**Crystals that contain magnesium: density and volume per atom**

For 15 crystals that contain magnesium, the density and volume per atom given here were calculated with PET-OMAD-S+D3(BJ), using UPET.

```
crystal             density (g/cm³)  volume per atom (Å³)
MgTe (rock salt)               5.15                 24.48
MgZn5Te3S3 (P3m1)              4.94                 23.26
Mg2Cd2Te3Se (Fmm2)             4.95                 30.80
MgCdTe2 (I-42d)                5.00                 32.51
Mg2PCl (P-6m2)                 2.21                 21.59
MgCdSe2 (I-42d)                4.66                 26.24
Mg2SnO4 (spinel)               4.95                 11.08
MgBeHgS3 (P3m1)                4.61                 19.81
MgCd5S6 (P3m1)                 4.55                 23.68
MgTe (wurtzite)                3.94                 32.05
Mg2ZnSi3N6 (Cm)                3.72                 10.49
MgGeN2 (I-42d)                 4.49                 11.54
MgZn3O4 (P3m1)                 5.08                 11.61
Mg2SeS (R3m)                   2.82                 23.51
MgSnO3 (P4mm)                  4.73                 13.41
```

The density ranges from 2.21 g/cm³ for Mg2PCl to 5.15 g/cm³ for MgTe (rock salt). Comparing the density with the volume per atom across the table reveals no evident trend. For any crystal, the density is the mean atomic mass over the volume per atom. When these are given in u and Å³, a factor of 1.6605 converts the result to g/cm³. With almost equal density, namely 5.00 g/cm³ for MgCdTe2 and 4.95 g/cm³ for Mg2SnO4, the two crystals nevertheless show a clear difference in volume per atom: 32.51 Å³ and 11.08 Å³.